Electron affinity, surface energy and minimum direct gap computed for a set of films with (110) faces

This table collects calculated electron affinity, surface energy and minimum direct gap for 10 films with (110) faces, obtained with PBEsol in VASP.

```
crystal       crystal structure    film  electron affinity (eV)  surface energy (J/m²)  minimum direct gap (eV)
CsTlICl(110)               P4mm  10.3 Å                    2.15                    0.1                      2.7
HgSe(110)           zinc blende   4.3 Å                    4.20                    0.2                      1.1
K2SiF6(110)               Fm-3m   5.7 Å                    1.35                    0.2                      6.9
LiInSe2(110)              I-42d   4.2 Å                    3.70                    0.3                      2.5
LiAlF4(110)               P-43m   8.8 Å                    3.03                    0.3                      6.7
PbTe(110)             rock salt  13.7 Å                    4.04                    0.4                      0.8
InSb(110)           zinc blende  11.5 Å                    3.98                    0.4                      0.6
GaSb(110)           zinc blende  17.3 Å                    4.10                    0.6                      0.5
GeSnO4(110)              I4_1md   4.6 Å                    6.13                    1.0                      2.1
SnO2(110)                rutile  13.5 Å                    6.72                    1.1                      0.9
```

Of all entries, SnO2(110) has the highest surface energy (1.1 J/m²) and CsTlICl(110) the lowest surface energy (0.1 J/m²). In general, the surface energy is higher where the electron affinity is larger. HgSe(110) has a larger electron affinity than InSb(110), 4.20 eV against 3.98 eV. Its surface energy is nevertheless lower, 0.2 J/m² against 0.4 J/m².